Scope: 9 crystals of space group P4/mmm. Quantities: minimum optical phonon frequency, elastic constant C33 and elastic constant C11. Method: PET-OMat-S, run in UPET.

```
crystal,min. optical phonon at Γ (cm⁻¹),C33 (GPa),C11 (GPa)
Sc2ZnPb,79,73.38,76.63
SrLi2PbH6,-206,93.20,96.51
Mn2ZnPd,133,152.81,104.10
RbYCr2O6,-105,315.41,178.80
Mn2ZnAl,162,155.02,218.32
TiAl2Mo,118,175.28,226.10
Ca4Mn2In2O11,-240,155.17,257.11
CoNi2Pt3,65,253.15,349.12
VCrN2,-142,537.63,408.89
```

Of all entries, Mn2ZnAl has the highest minimum optical phonon frequency (162 cm⁻¹). The lowest belongs to Ca4Mn2In2O11 (−240 cm⁻¹). In this table, the elastic constant C33 and the minimum optical phonon frequency show no clear relation.

The table reports imaginary phonon frequencies as negative values. Any negative value therefore marks the structure as unstable in the form considered.